### Calculated maximum atomic spin moment, substitution energy and gap between filled and empty levels for point defects in crystals that contain titanium

For 7 point defects in crystals that contain titanium I calculated the maximum atomic spin moment, substitution energy and gap between filled and empty levels with PBE in CP2K. The results are in the table that follows.

| crystal | crystal structure | defect | max. spin moment of an atom (μB) | substitution energy (eV) | gap between filled and empty levels (eV) |
|---|---|---|---|---|---|
| TiMn2SnO6 | R3 | In-doped, cell of 40 atoms | 4.757 | 4.7 | 0.000 |
| Ba2TiSnO6 | P4mm | N-doped, cell of 40 atoms | 0.830 | 4.9 | 0.000 |
| BaTiFe2O6 | R3 | Ta-doped, cell of 40 atoms | 3.897 | -0.4 | 0.000 |
| Rb2TiCl6 | Fm-3m | Sb-doped, cell of 36 atoms | 0.198 | 4.7 | 0.287 |
| ZrTiPb2O6 | Pmm2 | N-doped, cell of 30 atoms | 0.837 | 5.0 | 0.390 |
| ZrHfTi2O8 | Pmm2 | N-doped, cell of 24 atoms | 0.889 | 5.4 | 0.462 |
| Sr2HfTiO6 | I4/m | N-doped, cell of 40 atoms | 0.850 | 5.2 | 0.605 |

Gap between filled and empty levels and substitution energy broadly move together. Most crystals with a larger gap between filled and empty levels also have a higher substitution energy. One exception is Sb-doped Rb2TiCl6: its gap between filled and empty levels is larger than that of N-doped Ba2TiSnO6 (0.287 eV against 0.000 eV), yet its substitution energy is lower (4.7 eV against 4.9 eV). All defects here are neutral. Their energies refer to atoms exchanged with the pure elements.